Table of change in volume per atom and distance to the site's neighbours for point defects in crystals that contain zirconium

Here are 9 point defects in crystals that contain zirconium with their change in volume per atom and distance to the site's neighbours. The values come from PET-OMat-S calculations run in UPET 0.3.1.

| crystal | crystal structure | defect | change in volume (%) | mean distance to neighbours (Å) |
|---|---|---|---|---|
| Zr2HfCN2 | P3m1 | 12.5% S | 3.853 | 2.492 |
| ZrHfTi2Si4 | Pm | 25% As | 2.017 | 2.702 |
| Zr5Sn2C3 | R-3m | B-doped, cell of 30 atoms | 0.771 | 2.383 |
| ZrHfN2 | C2/m | 12.5% O | 0.269 | 2.359 |
| ZrMn4Al8 | I4/mmm | 12.5% Ga | 0.255 | 2.865 |
| ZrHf | WC type | Sc-doped, cell of 36 atoms | −0.053 | 3.192 |
| Zr3Mn2Ga6 | Pmmn | 8.33% Ge | −0.059 | 2.770 |
| Zr | hcp | 2.78% Hf | −0.123 | 3.198 |
| ZrTe | WC type | 25% Ti | −2.583 | 2.876 |

The change in volume per atom runs from −2.583 % for ZrTe with 25% Ti up to 3.853 % for Zr2HfCN2 with 12.5% S. Crystals with a larger distance to the site's neighbours mostly have a smaller change in volume per atom, though not in every case. This does not hold for Zr2HfCN2 with 12.5% S and ZrHfN2 with 12.5% O, though: the distance to the site's neighbours of Zr2HfCN2 with 12.5% S is larger (2.492 Å compared with 2.359 Å), yet its change in volume per atom is larger than that of ZrHfN2 with 12.5% O (3.853 % compared with 0.269 %). The distance to the site's neighbours hardly differs between ZrMn4Al8 with 12.5% Ga (2.865 Å) and ZrTe with 25% Ti (2.876 Å), yet the change in volume per atom does: 0.255 % against −2.583 %. Mean change in volume per atom: 1.522 % for the 4 crystals that contain hafnium, −0.348 % for all others.